## Electron affinity, net spin moment per atom and ionisation energy of films that contain oxygen

Given below are electron affinity, net spin moment per atom and ionisation energy of 17 films that contain oxygen, as calculated with PBE using Quantum ESPRESSO 7.5.

| crystal | crystal structure | film | electron affinity (eV) | net moment per atom (μB) | ionisation energy (eV) |
|---|---|---|---|---|---|
| VPO4(100) | I-4 | 7.9 Å | 6.32 | 0.333 | 6.7 |
| LiLa2RuO6(010) | P2_1/c | 11.6 Å | 4.54 | 0.300 | 5.0 |
| NaFeO2(11-20) | R-3m | 9.2 Å | 3.34 | 1.083 | 3.5 |
| Zn2NiO3(110) | – | 10 Å, Ni at the surface | 5.00 | 0.333 | 5.2 |
| NiAs2O6(11-20) | P-31m | 9.7 Å | 5.98 | 0.222 | 6.8 |
| FeH4Cl2O2(110) | C2/m | 17.3 Å | 3.99 | 0.444 | 4.1 |
| VCrO4(110) | Cmcm | 9.3 Å | 4.73 | 0.500 | 5.0 |
| CrO2(001) | P4_2/mnm | 5.8 Å | 5.70 | 0.667 | 6.4 |
| NiWO4(001) | P2/c | 9.9 Å | 6.71 | 0.333 | 7.3 |
| NbCrO4(110) | I4_1md | 9.4 Å | 5.21 | 0.500 | 6.0 |
| HfVO4(110) | – | 7 Å, O at the surface | 4.68 | 0.167 | 4.7 |
| Li2CrO3(001) | C2/c | 9.3 Å | 3.40 | 0.333 | 3.9 |
| LiMnAsO4(100) | I-4 | 7.5 Å | 4.42 | 0.714 | 6.1 |
| MgNiO2(11-20) | R-3m | 4.5 Å | 3.86 | 0.333 | 3.9 |
| NbVO4(100) | Imm2 | 4.0 Å | 3.96 | 0.333 | 4.2 |
| Ba2CaOsO6(110) | Fm-3m | 6.0 Å | 3.02 | 0.200 | 3.2 |
| V2Mn2O7(110) | C2/m | 10.2 Å | 4.80 | 0.909 | 5.6 |

The largest net spin moment per atom is found for NaFeO2(11-20) (1.083 μB), the smallest for HfVO4(110) (0.167 μB). In this table, the ionisation energy does not follow the net spin moment per atom in any clear way.